## Data for point defects in crystals that contain zirconium: calculated change in volume per atom, distance to the site's neighbours and gap between filled and empty levels

We calculated the change in volume per atom, distance to the site's neighbours and gap between filled and empty levels of 11 point defects in crystals that contain zirconium with PBE. The calculations were run in VASP, and the results are collected in the table below.

| crystal | crystal structure | defect | change in volume (%) | mean distance to neighbours (Å) | gap between filled and empty levels (eV) |
|---|---|---|---|---|---|
| BaZrO3 | cubic perovskite | 25% Fe | -4.3 | 2.023 | 0.0 |
| Sr2ZrSnO6 | I4/m | Ba-doped, cell of 30 atoms | 1.1 | 2.827 | 3.8 |
| Zr2SeO3 | Pmm2 | Nb-doped, cell of 24 atoms | -1.2 | 2.064 | 0.0 |
| Zr3GeO8 | I-42m | Nb-doped, cell of 24 atoms | -0.5 | 1.985 | 0.1 |
| ZrSiO4 | I4_1/amd | N-doped, cell of 36 atoms | 0.6 | 1.719 | 0.7 |
| ZrHfSiGeO8 | I-4 | Nb-doped, cell of 48 atoms | -0.7 | 2.188 | 1.1 |
| ZrSi5N8 | I-4 | V-doped, cell of 28 atoms | 1.0 | 1.901 | 0.2 |
| Zr2HCl | P-4m2 | Hf-doped, cell of 32 atoms | -0.2 | 1.978 | 0.0 |
| ZrTi3O8 | C222 | N-doped, cell of 36 atoms | 0.4 | 2.079 | 0.8 |
| ZrCdSb2 | P3m1 | 16.7% Cu | -2.7 | 2.713 | 0.0 |
| BaSrZrTiO6 | F-43m | Ga-doped, cell of 40 atoms | -1.5 | 2.064 | 0.0 |

As a rule, crystals with a larger change in volume per atom also have a larger gap between filled and empty levels, though the tendency is not strict. One exception is V-doped ZrSi5N8. Its change in volume per atom is larger than that of Nb-doped ZrHfSiGeO8 (1.0 % against -0.7 %), yet its gap between filled and empty levels is smaller (0.2 eV against 1.1 eV).